# Crystals of four elements: densities of states near the Fermi level

For 18 crystals of four elements, densities of states near the Fermi level were calculated with VASP 6.6.1 at the revPBE level, and the results are collected below. The crystal structures used here had been relaxed beforehand with PBE. The mean atomic mass is not a calculated result but follows from the formula.

```
crystal     structure  mean atomic mass (u)  DOS within 0.2 eV of the Fermi level (states/eV per atom)
Al4CoNi2Pt     I4/mmm                    60                                                      0.474
TaAlCoRu         P4mm                    92                                                      0.564
NaLiNb2Se6        R32                    69                                                      0.210
FeMoPbP            Pm                    97                                                      0.533
SrCoAgAs2      P4/nmm                    81                                                      0.494
Cr2FeSe2S2       C2/m                    55                                                      0.543
WMoSi2Ge2        Amm2                    80                                                      0.141
Al2Sb2AsP3       Amm2                    58                                                      0.372
Nb2BiPS4        P-3m1                    69                                                      0.310
Nb2BiSbS4       P-3m1                    81                                                      0.242
Sr2LaTaAs4       C2/m                    99                                                      0.200
TiTaSiGe       Pmn2_1                    82                                                      0.622
ZrHfTiN3         Imm2                    60                                                      0.398
Nb2BiAsS4       P-3m1                    75                                                      0.289
ZrHf2CN2       I4/mmm                    81                                                      0.252
SrSc2NbO6         R32                    37                                                      0.487
BaHfTi2O6      P4/mmm                    51                                                      0.483
LaCuMo2O6      P4/mmm                    49                                                      0.425
```

As far as this table goes, knowing the density of states near the Fermi level says little about the mean atomic mass. The 3 crystals that contain cobalt have a mean density of states near the Fermi level of 0.511 states/eV per atom, and the others one of 0.367 states/eV per atom.